Table of density and density of states near the Fermi level: crystals that contain carbon

PBEsol calculations in the unnamed code gave the density and density of states near the Fermi level listed here for 9 crystals that contain carbon. The mean atomic mass is not a calculated result but follows from the formula.

| crystal | structure | density (g/cm³) | mean atomic mass (u) | DOS within 0.2 eV of the Fermi level (states/eV per atom) |
|---|---|---|---|---|
| ZrWC | P3m1 | 11.3 | 95.69 | 0.58 |
| TaWC2 | P-3m1 | 14.8 | 97.20 | 0.46 |
| TaC | R3m | 11.7 | 96.48 | 0.45 |
| AlGa2C2 | I4/mmm | 5.3 | 38.09 | 0.33 |
| Nb5Al2C3 | R-3m | 6.7 | 55.45 | 0.30 |
| TaW2CN2 | P-6m2 | 15.8 | 98.11 | 0.30 |
| Zr3TaC4 | Pm-3m | 8.6 | 62.83 | 0.21 |
| Ge7C | P3m1 | 5.4 | 65.05 | 0.08 |
| Si3GeC | Cm | 3.5 | 33.78 | 0.05 |

At the extremes of density stand TaW2CN2 with 15.8 g/cm³ and Si3GeC with 3.5 g/cm³. Where the density is higher, the mean atomic mass tends to be higher too. Compare Nb5Al2C3 and Ge7C: the density is 6.7 g/cm³ against 5.4 g/cm³, so higher for Nb5Al2C3, but the mean atomic mass of Nb5Al2C3, 55.45 u, is lower than the 65.05 u of Ge7C. Ge7C is less dense than Nb5Al2C3 although its atoms are heavier, because they take up more room: 20.0 Å³ per atom against 13.7 Å³. The 3 crystals that contain tungsten average 14.0 g/cm³ in density, the others 6.9 g/cm³.